Table of electron affinity, minimum direct gap and ionisation energy for films with (110) faces

Calculated values of electron affinity, minimum direct gap and ionisation energy are given for 8 films with (110) faces. All calculations were carried out in VASP 6.6.1 at the r2SCAN+rVV10 level. The geometries were taken from an earlier relaxation with PBE.

| crystal | crystal structure | film | electron affinity (eV) | minimum direct gap (eV) | ionisation energy (eV) |
|---|---|---|---|---|---|
| C(110) | diamond | 8.8 Å, H-capped | 0.7 | 2.48 | 3.2 |
| LuN(110) | rock salt | 10.1 Å | 2.3 | 0.99 | 3.3 |
| AlHO2(110) | Pnma | 6.9 Å | 2.5 | 4.03 | 6.2 |
| Y2Sc2InN5(110) | I4/mmm | 7.1 Å | 2.9 | 0.76 | 3.6 |
| YScN2(110) | P4/mmm | 11.8 Å | 3.0 | 0.45 | 3.4 |
| BSb(110) | zinc blende | 3.7 Å | 4.1 | 1.90 | 5.1 |
| AlAs(110) | zinc blende | 8.1 Å | 4.2 | 2.00 | 5.7 |
| SiO2(110) | C222_1 | 13.2 Å | 4.7 | 2.07 | 6.8 |

The ionisation energies range from 3.2 eV for C(110) to 6.8 eV for SiO2(110). When the crystals are compared in pairs, the one with the larger electron affinity usually also has the higher ionisation energy.

This does not hold for YScN2(110) compared with AlHO2(110). With a larger electron affinity, 3.0 eV versus 2.5 eV, YScN2(110) nonetheless has a lower ionisation energy, 3.4 eV versus 6.2 eV. A mean ionisation energy of 3.4 eV is obtained for the 3 crystals that contain nitrogen, compared with 5.4 eV for the others.